## Calculated volume per atom, shear modulus and elastic constant C11 of crystals of three elements

This table contains 16 crystals of three elements. Their volume per atom, shear modulus and elastic constant C11 were not taken from experiment but calculated with PET-OMat-S in UPET.

| crystal | volume per atom (Å³) | shear modulus (GPa) | C11 (GPa) |
|---|---|---|---|
| Bi2TeSe (R-3m) | 30.5 | 15.10 | 86.3 |
| CsSnF3 (cubic perovskite) | 22.2 | 17.00 | 74.4 |
| Na5Cd2As3 (I4/mmm) | 24.4 | 18.33 | 61.2 |
| In2Ag3Au3 (P-6m2) | 18.9 | 20.55 | 109.3 |
| CdPbSe2 (P4/mmm) | 27.0 | 25.13 | 80.4 |
| LiGaGe (half-Heusler) | 18.1 | 30.86 | 78.1 |
| LiMgPd2 (Heusler) | 14.9 | 35.10 | 112.0 |
| GaCuS2 (I-42d) | 19.1 | 35.27 | 104.3 |
| HfNiF6 (Fm-3m) | 16.2 | 37.22 | 200.9 |
| Ca4P2O (I4/mmm) | 22.0 | 44.30 | 134.4 |
| TaNbW2 (P4/mmm) | 17.1 | 60.74 | 307.9 |
| GaIn2N3 (I4/mmm) | 12.1 | 96.36 | 323.3 |
| Ti3CdC (Pm-3m) | 15.3 | 97.85 | 292.6 |
| AlFeCo2 (P4/mmm) | 11.6 | 98.98 | 336.5 |
| NbSi4C5 (P3m1) | 11.3 | 106.84 | 401.1 |
| Co5Ir5Ru2 (P3m1) | 13.1 | 127.83 | 450.5 |

Of all entries, Co5Ir5Ru2 has the highest elastic constant C11, at 450.5 GPa, and Na5Cd2As3 the lowest, at 61.2 GPa. In general, a higher elastic constant C11 goes with a higher shear modulus in this table, although the relation does not hold for every pair. Against this tendency, the shear modulus of Bi2TeSe (15.10 GPa) is lower than that of Na5Cd2As3 (18.33 GPa), even though the elastic constant C11 of Bi2TeSe (86.3 GPa) is higher than that of Na5Cd2As3 (61.2 GPa).